### Elastic constant C44, elastic constant C12, shear modulus and mean nearest-neighbour distance of crystals that contain oxygen

Each row gives one of 10 crystals that contain oxygen. The columns hold the elastic constant C44, elastic constant C12, shear modulus and mean nearest-neighbour distance, as calculated with SevenNet-l3i5 in SevenNet 0.13.0.

| crystal | C44 (GPa) | C12 (GPa) | shear modulus (GPa) | mean nearest-neighbour distance (Å) |
|---|---|---|---|---|
| GaSbO4 (P3_121) | 14.64 | 14 | 12 | 1.861 |
| TiAl3O6 (R3) | 101.48 | 178 | 107 | 1.896 |
| SnO2 (P3_221) | 6.80 | 11 | 7 | 1.969 |
| AlGaHg2O4 (P-3m1) | 10.36 | 99 | 38 | 2.086 |
| ScTiBi2O6 (R3) | 31.57 | 63 | 31 | 2.091 |
| HfTiO2 (P-6) | 120.91 | 160 | 99 | 2.110 |
| ZnRePb2O6 (Fm-3m) | 47.18 | 114 | 36 | 2.132 |
| TiNbPb2O6 (P4/mmm) | 58.22 | 98 | 70 | 2.163 |
| RbNb4O5F (P4/mmm) | 47.64 | 75 | 74 | 2.206 |
| CdO (rock salt) | 44.08 | 101 | 42 | 2.393 |

Where the shear modulus is higher, the elastic constant C44 is mostly higher too. AlGaHg2O4 has a higher shear modulus than ScTiBi2O6, at 38 GPa against 31 GPa. Yet its elastic constant C44 is lower, at 10.36 GPa against 31.57 GPa. The elastic constant C44 ranges from 6.80 GPa for SnO2 to 120.91 GPa for HfTiO2. Some of these crystals exist only on paper. The calculations do not tell which of them can be made.